The following values of the energy above the bulk and mean nearest-neighbour distance refer to 14 sheets that contain indium and were obtained from PET-MAD-S 1.6+D3(BJ) calculations performed with UPET.

```
crystal             form  energy above the bulk (J/m²)  mean nearest-neighbour distance (Å)
AlInCdS4    single layer                          0.28                               2.3673
ZnIn2S4     single layer                          0.57                               2.4011
GaInS2          4 layers                          0.33                               2.4317
Ga3InSe4        2 layers                          0.30                               2.4779
Ga2In4Se5S  single layer                          0.30                               2.5157
GaIn2Se3        2 layers                          0.31                               2.5166
In4TeSeS2       2 layers                          0.29                               2.5854
ScInSe3         3 layers                          0.43                               2.5871
In4Se3S         2 layers                          0.31                               2.5999
In4Te2SeS       2 layers                          0.29                               2.7002
In2TeSe         2 layers                          0.29                               2.7101
InSbSe3     single layer                          0.40                               2.7636
InSbTe2Se       2 layers                          0.39                               2.8874
In2BiSbTe6  single layer                          0.35                               2.9585
```

For this set of crystals, knowing the energy above the bulk gives little indication of the mean nearest-neighbour distance.